Crystals that contain aluminium and their calculated formation energy and volume per atom

The formation energy and volume per atom of 7 crystals that contain aluminium are listed in the table below. All values were calculated at the PBE+D4 level with CP2K 2026.2.

```
crystal      structure  formation energy (eV/atom)  volume per atom (Å³)
AlGa2In3Sb6       P31m                       −0.03                  32.1
AlGa3In2Sb6       P31m                       −0.07                  31.1
Al3GaSb3P         Amm2                       −0.17                  26.6
AlGa2In3As6       P31m                       −0.21                  25.8
Al2SbP          Pmn2_1                       −0.31                  24.3
AlGa2In3P6        P31m                       −0.31                  22.9
AlGa2In3N6        P31m                       −0.36                  13.4
```

Crystals with a larger volume per atom tend to have a higher formation energy as well. The 4 crystals that contain antimony have a mean formation energy of −0.15 eV/atom, compared with −0.29 eV/atom for the others.